**Crystals that contain hydrogen, volumes per atom**

Calculated with PBE in VASP, the volumes per atom of 8 crystals that contain hydrogen are listed here. The mean atomic mass is not a calculated result but follows from the formula.

```
crystal,volume per atom (Å³),mean atomic mass (u)
Hf3H (P6_322),17.24,134
Hf5H2 (I4/m),16.87,128
Dy2H (P6_3/mmc),22.34,109
Zr3H2 (P6/mmm),18.13,55
Zn2H (I4_1/amd),12.28,44
Ti8H (Fm-3m),15.57,43
Al2H (R3m),12.56,18
TiH5 (P4/nmm),8.41,9
```

Crystals with a higher mean atomic mass mostly have a larger volume per atom as well. An exception is Hf3H. Its mean atomic mass, 134 u, is higher than that of Dy2H, 109 u, but its volume per atom, 17.24 Å³, is smaller than the 22.34 Å³ of Dy2H. Hf5H2 and Zr3H2 are also an exception: Hf5H2 has the higher mean atomic mass (128 u against 55 u), yet its volume per atom is smaller (16.87 Å³ against 18.13 Å³). At the ends of the volume per atom range stand TiH5, with 8.41 Å³, and Dy2H, with 22.34 Å³.